**Survey of substitution energy, distance to the site's neighbours, change in volume per atom and density of states near the Fermi level across mercury-doped crystals**

Calculations with PBEsol in GPAW 26.7.0 provided the substitution energy, distance to the site's neighbours, change in volume per atom and density of states near the Fermi level of 8 mercury-doped crystals, which are presented in the following table.

```
crystal,crystal structure,defect,substitution energy (eV),mean distance to neighbours (Å),change in volume (%),DOS within 0.4 eV of the Fermi level (states/eV per atom)
TiNbAlC,P-6m2,"Hg-doped, cell of 32 atoms",0.361,2.978,0.755,0.348
TiAl3,I4/mmm,"Hg-doped, cell of 36 atoms",0.801,2.848,0.894,0.476
Al10WMo,P312,"Hg-doped, cell of 36 atoms",1.324,2.826,1.160,0.207
NbAlRu2,Heusler,"Hg-doped, cell of 32 atoms",2.732,2.744,1.206,0.264
LiGaAg2,Heusler,"Hg-doped, cell of 32 atoms",0.399,2.828,1.788,0.269
Li8AlGa3Rh4,P-43m,"Hg-doped, cell of 32 atoms",0.857,2.683,1.985,0.331
MgAlB4,Immm,"Hg-doped, cell of 24 atoms",3.269,2.544,4.839,0.173
AlB2,P6/mmm,"Hg-doped, cell of 24 atoms",3.692,2.516,5.251,0.151
```

On the whole, a higher density of states near the Fermi level is accompanied by a lower substitution energy. One departure from the trend concerns Hg-doped TiAl3 and Hg-doped TiNbAlC. With 0.476 states/eV per atom against 0.348 states/eV per atom, Hg-doped TiAl3 has the higher density of states near the Fermi level, but its substitution energy (0.801 eV) is higher than that of Hg-doped TiNbAlC (0.361 eV). Among the crystals in the table, Hg-doped TiAl3 has the highest density of states near the Fermi level, at 0.476 states/eV per atom, and Hg-doped AlB2 has the lowest density of states near the Fermi level, at 0.151 states/eV per atom. Defect energies are given for neutral defects, taking the pure elements as the source and sink of exchanged atoms.